Lattice parameter c and Fermi velocity of crystals of the NiAs type

This section treats 14 crystals of the NiAs type. The table gives their lattice parameter c and Fermi velocity, each computed with SCAN in VASP.

```
crystal,c (Å),mean Fermi velocity (×10⁵ m/s)
NiSn,5.020,7.32
SbS,7.972,9.01
CuSn,4.987,11.77
NbAs,7.011,2.70
SiGe,5.847,12.04
NiAs,4.963,6.59
NiSb,5.096,7.23
PtSb,5.422,8.07
NiBi,5.278,6.45
TiN,5.102,4.63
RhSn,5.701,8.01
MoN,5.533,3.47
CuPt,4.697,2.91
NiS,5.194,3.53
```

SiGe shows the highest Fermi velocity in the table (12.04 ×10⁵ m/s), while NbAs shows the lowest (2.70 ×10⁵ m/s). Knowing the lattice parameter c of a crystal in this table tells little about its Fermi velocity. We find no steady trend in the Fermi velocity when a single element moves down its group: NiAs 6.59 ×10⁵ m/s, NiSb 7.23 ×10⁵ m/s, NiBi 6.45 ×10⁵ m/s. For the 3 crystals that contain tin, the Fermi velocity averages 9.03 ×10⁵ m/s. The remaining crystals average 6.06 ×10⁵ m/s. A near match in lattice parameter c between CuSn (4.987 Å) and NiAs (4.963 Å) does not carry over to the Fermi velocity, which is 11.77 ×10⁵ m/s for the one and 6.59 ×10⁵ m/s for the other.